We calculated the lattice parameter c, lattice parameter b and shear modulus of 11 crystals of space group P2_1 that contain oxygen with PBE, using VASP, and collect the values below.

```
crystal   c (Å)  b (Å)  shear modulus (GPa)
CsSbH2O4  8.474   7.02                  6.6
HfSiN2O   5.961   5.12                 42.8
LuTaO4    5.363   5.18                 85.3
CsAsH2O4  8.247   6.74                  7.2
LuNbO4    5.360   5.17                 76.4
YNbO4     5.428   5.22                 70.7
ZrSiN2O   6.009   5.11                 39.1
TiSiN2O   5.691   5.07                 47.2
HfWO4     5.328   5.04                 95.2
Zr2TeSO2  5.961   5.91                 40.3
ZrGeO4    5.389   4.86                 56.5
```

The shear modulus is highest for HfWO4 at 95.2 GPa and lowest for CsSbH2O4 at 6.6 GPa. As the shear modulus grows, the lattice parameter c tends to fall, though not in every case. LuTaO4 and LuNbO4 go against this tendency. LuTaO4 has the higher shear modulus (85.3 GPa against 76.4 GPa), yet its lattice parameter c, 5.363 Å, is larger than that of LuNbO4, 5.360 Å. The series TiSiN2O 47.2 GPa, ZrSiN2O 39.1 GPa, HfSiN2O 42.8 GPa replaces one element by the next heavier one in its group. The shear modulus does not change in one direction.